## Calculated density, electron mean free path at 300 K, Drude plasma energy and maximum zone-centre phonon frequency without LO shift of elemental crystals

Below are r2SCAN values of density, electron mean free path at 300 K, Drude plasma energy and maximum zone-centre phonon frequency without LO shift for 8 elemental crystals, all calculated with the unnamed code.

```json
[
  {"crystal": "Cu", "structure": "hcp", "density (g/cm³)": 9.2, "electron mean free path at 300 K (nm)": 32.52, "Drude plasma energy (eV)": 8.9, "max. phonon at Γ, no LO shift (cm⁻¹)": 259},
  {"crystal": "Au", "structure": "hcp", "density (g/cm³)": 18.6, "electron mean free path at 300 K (nm)": 26.35, "Drude plasma energy (eV)": 9.1, "max. phonon at Γ, no LO shift (cm⁻¹)": 139},
  {"crystal": "Ga", "structure": "Cmce", "density (g/cm³)": 6.0, "electron mean free path at 300 K (nm)": 15.54, "Drude plasma energy (eV)": 5.5, "max. phonon at Γ, no LO shift (cm⁻¹)": 241},
  {"crystal": "In", "structure": "Cmce", "density (g/cm³)": 6.6, "electron mean free path at 300 K (nm)": 14.08, "Drude plasma energy (eV)": 4.9, "max. phonon at Γ, no LO shift (cm⁻¹)": 158},
  {"crystal": "Sn", "structure": "I4_1/amd", "density (g/cm³)": 7.2, "electron mean free path at 300 K (nm)": 8.66, "Drude plasma energy (eV)": 9.1, "max. phonon at Γ, no LO shift (cm⁻¹)": 126},
  {"crystal": "Rh", "structure": "P6_3/mmc", "density (g/cm³)": 12.4, "electron mean free path at 300 K (nm)": 5.68, "Drude plasma energy (eV)": 8.3, "max. phonon at Γ, no LO shift (cm⁻¹)": 245},
  {"crystal": "Ir", "structure": "hcp", "density (g/cm³)": 22.4, "electron mean free path at 300 K (nm)": 4.94, "Drude plasma energy (eV)": 9.4, "max. phonon at Γ, no LO shift (cm⁻¹)": 199},
  {"crystal": "Zr", "structure": "hcp", "density (g/cm³)": 6.4, "electron mean free path at 300 K (nm)": 3.93, "Drude plasma energy (eV)": 4.0, "max. phonon at Γ, no LO shift (cm⁻¹)": 145}
]
```

No clear trend connects electron mean free path at 300 K with maximum zone-centre phonon frequency without LO shift in this set.